The table below lists the birefringence and mean nearest-neighbour distance of 10 crystals that contain germanium, all calculated with PBE in VASP 6.6.1.

```
crystal             birefringence, extraordinary less ordinary index  mean nearest-neighbour distance (Å)
GeCO4 (F-43m)                                                 0.0000                               1.4352
GeO2 (Fd-3m)                                                  0.0000                               1.7311
HfTiSiGeO8 (I-4m2)                                            0.0639                               1.7583
ZrHfGe2O8 (I-4)                                              -0.0706                               1.8530
MgGeO3 (R-3)                                                 -0.0973                               1.9200
Ti3GeO8 (P-4m2)                                              -0.0525                               1.9300
HfGeO4 (I-4m2)                                                0.0097                               1.9497
Si5GeSnC5 (R3)                                                0.0412                               1.9591
KAgGeF6 (F-43m)                                               0.0000                               2.0398
ZrHfGeO6 (P3m1)                                              -0.0608                               2.1241
```

Knowing the birefringence of a crystal here does not tell you much about its mean nearest-neighbour distance, since the two are not related in any obvious way. The birefringence ranges from -0.0973 for MgGeO3 up to 0.0639 for HfTiSiGeO8.